**Table: density of states near the Fermi level and net spin moment per atom for films with (001) faces**

The table below lists the density of states near the Fermi level and net spin moment per atom of 16 films with (001) faces, all calculated with r2SCAN in VASP 6.6.1. We relaxed the structures with PBE first and then ran the calculations on them.

| crystal | crystal structure | film | DOS within 0.2 eV of the Fermi level (states/eV per atom) | net moment per atom (μB) |
|---|---|---|---|---|
| Co3Ir2(001) | Immm | 12.9 Å | 1.1 | 1.4 |
| Fe(001) | bcc | 5.7 Å | 1.0 | 3.0 |
| Co5Ru(001) | P2/m | 18.6 Å | 0.8 | 1.7 |
| Co3Cu2(001) | Immm | 6.3 Å | 0.7 | 1.1 |
| Cs2Mo(001) | Pnma | 12.6 Å | 0.7 | 2.0 |
| FeGe(001) | P2_13 | 7.0 Å | 0.6 | 1.1 |
| MnP(001) | Pnma | 11.7 Å | 0.6 | 1.1 |
| Mn2As(001) | P4/nmm | 12.6 Å | 0.6 | 2.1 |
| MnGe(001) | P2_13 | 4.8 Å | 0.5 | 1.7 |
| CrP(001) | Pnma | 11.9 Å | 0.5 | 0.8 |
| MnB(001) | Pnma | 6.2 Å | 0.5 | 1.3 |
| Sr2CrO4(001) | I4/mmm | 6.4 Å | 0.5 | 0.3 |
| LaMnSi2(001) | Cmcm | 4.0 Å | 0.5 | 1.0 |
| Fe4B3(001) | C2/c | 11.2 Å | 0.5 | 1.2 |
| VO2(001) | P4_2/mnm | 5.7 Å | 0.4 | 0.3 |
| V4GaS8(001) | F-43m | 14.6 Å | 0.2 | 0.4 |

On the whole, the density of states near the Fermi level and the net spin moment per atom go up together: a higher density of states near the Fermi level tends to come with a larger net spin moment per atom. The trend breaks for Co3Cu2(001) and MnGe(001). Co3Cu2(001) has a density of states near the Fermi level of 0.7 states/eV per atom and MnGe(001) one of 0.5 states/eV per atom, yet the net spin moment per atom is 1.1 μB for Co3Cu2(001) and 1.7 μB for MnGe(001), so smaller for Co3Cu2(001).